**Point defects in crystals that contain oxygen: change in volume per atom and maximum atomic spin moment**

We calculated the change in volume per atom and maximum atomic spin moment of 9 point defects in crystals that contain oxygen with PBEsol, using the unnamed code. The results are collected in the table.

```
crystal      crystal structure                      defect  change in volume (%)  max. spin moment of an atom (μB)
Li2TaNbO6                   R3  Zr-doped, cell of 40 atoms                   1.2                             0.087
RbReO4                  I4_1/a  Mo-doped, cell of 48 atoms                   0.0                             0.198
Ba3SrRu4O12                 Pm  Sc-doped, cell of 40 atoms                  -1.0                             0.787
Y2O3                      Ia-3  Au-doped, cell of 40 atoms                  -0.4                             0.790
Al2O3                     R-3c  Ce-doped, cell of 40 atoms                   4.7                             0.840
LaNbO4                  I4_1/a                      10% Ce                  -0.3                             0.893
TiO2                  P4_2/mnm  Cr-doped, cell of 24 atoms                  -1.2                             1.587
IrO2                  P4_2/mnm  Er-doped, cell of 24 atoms                   3.9                             2.839
BaTiO3                    Amm2  Gd-doped, cell of 40 atoms                   4.6                             6.602
```

Sorting the crystals by change in volume per atom did not bring the maximum atomic spin moment into any clear order. Of the crystals in the table, Gd-doped BaTiO3 had the largest maximum atomic spin moment (6.602 μB) and Zr-doped Li2TaNbO6 the smallest maximum atomic spin moment (0.087 μB).